## Change in volume per atom and distance to the site's neighbours for a set of point defects in crystals that contain germanium

This table records the change in volume per atom and distance to the site's neighbours calculated for 18 point defects in crystals that contain germanium. UPET 0.3.1 was used with PET-OMAD-S throughout.

```
crystal       crystal structure                      defect  change in volume (%)  mean distance to neighbours (Å)
Si5GeC4                      Cm                     12.5% N                 -0.37                           1.9304
HfSi5Ge2C4                 Pmm2                     12.5% N                 -0.27                           1.9678
GeN2                       Pa-3                     3.12% F                  1.02                           2.0470
Ge3Sn3N8                     Pm  In-doped, cell of 28 atoms                  0.60                           2.0751
Si3Ge3C2                   P3m1  Al-doped, cell of 32 atoms                  0.45                           2.1028
Si2GeC                       Cm  Sb-doped, cell of 32 atoms                  1.98                           2.4918
GePb                zinc blende                      25% Al                 -7.01                           2.5130
Si3Ge3Sn2                    Cm                    12.5% As                 -0.98                           2.5617
SiGe9                       I-4  Sn-doped, cell of 40 atoms                  1.54                           2.5887
BeGeAs2                     R3m  Te-doped, cell of 28 atoms                  2.24                           2.6304
GeSn                zinc blende                     12.5% P                 -0.38                           2.6465
Si4Ge3Sn                    R3m  Bi-doped, cell of 32 atoms                  0.92                           2.6637
WSiGe                        Cm  Ga-doped, cell of 45 atoms                 -0.04                           2.6691
TiSiGe                     Imm2                    11.1% Al                  0.11                           2.7594
HfGe2                      Cmcm                    12.5% Bi                  6.75                           2.8403
Li2AlGa2Ge                   Cm  Pb-doped, cell of 24 atoms                  3.95                           2.8636
Ge4Sn2Te3Se3                 Cm                    16.7% Sb                 -0.93                           2.9345
GeSn4Te4Se                   Cm  In-doped, cell of 30 atoms                 -0.61                           3.1023
```

No crystal in the table had a change in volume per atom above that of HfGe2 with 12.5% Bi, which was 6.75 %, or below that of GePb with 25% Al, which was -7.01 %. The distance to the site's neighbours and the change in volume per atom appeared unrelated across the table. The distance to the site's neighbours of Sb-doped Si2GeC, 2.4918 Å, was close to that of GePb with 25% Al, 2.5130 Å. Their changes in volume per atom differed clearly, however: 1.98 % against -7.01 %.